## Table of formation energy, net spin moment per atom and density for crystals that contain chromium

This table covers 10 crystals that contain chromium. For each crystal it gives the formation energy, net spin moment per atom and density. The values come from calculations with PBE+D3(BJ), run in GPAW.

| crystal | structure | formation energy (eV/atom) | net moment per atom (μB) | density (g/cm³) |
|---|---|---|---|---|
| Cr2SiGeTe6 | R3 | −0.18 | 0.60 | 6.132 |
| Cr4Te3Se | P4mm | −0.02 | 0.17 | 6.871 |
| CrGeTe3 | R-3 | −0.18 | 0.60 | 6.360 |
| CrBr2 | C2/m | −0.86 | 1.33 | 4.503 |
| VCrS4 | P-6m2 | −0.90 | 0.11 | 4.013 |
| CrI2 | Cmc2_1 | −0.61 | 1.33 | 5.397 |
| CrBr2 | rutile | −0.85 | 1.33 | 4.645 |
| CrBr2 | CdI2 type | −0.83 | 1.33 | 4.751 |
| CrMoGe2Te6 | R3 | −0.08 | 0.52 | 6.699 |
| CrSiTe3 | R-3 | −0.19 | 0.60 | 5.908 |

Crystals with a higher formation energy mostly have a higher density as well. Of the crystals in the table, 5 contain tellurium. For these, the density averages 6.394 g/cm³. For the rest, it averages 4.662 g/cm³. Among these crystals, the density is highest for Cr4Te3Se (6.871 g/cm³). It is lowest for VCrS4 (4.013 g/cm³).